Longitudinal speed of sound and elastic constant C13 computed for crystals that contain zinc

The longitudinal speed of sound and elastic constant C13 given here for 7 crystals that contain zinc are results of SevenNet-0 calculations carried out with SevenNet 0.13.0.

```
crystal	longitudinal speed of sound (km/s)	C13 (GPa)
Zn2TeSe (P3m1)	3.51	30
MgZnSe2 (P3m1)	4.29	33
MgZnCd2S4 (R3m)	4.61	38
ZnBeS2 (P3m1)	6.11	44
MnZnS2 (R3m)	5.03	45
ZnBeS2 (I-42d)	6.15	58
ZnCuO2 (P3m1)	5.26	97
```

Where the longitudinal speed of sound is higher, the elastic constant C13 is usually higher too. ZnBeS2 (P3m1) does not follow this tendency. Compared with MnZnS2, it has the higher longitudinal speed of sound (6.11 km/s against 5.03 km/s), but the lower elastic constant C13 (44 GPa against 45 GPa). ZnCuO2 has the highest elastic constant C13 of the table, 97 GPa, and Zn2TeSe the lowest, 30 GPa.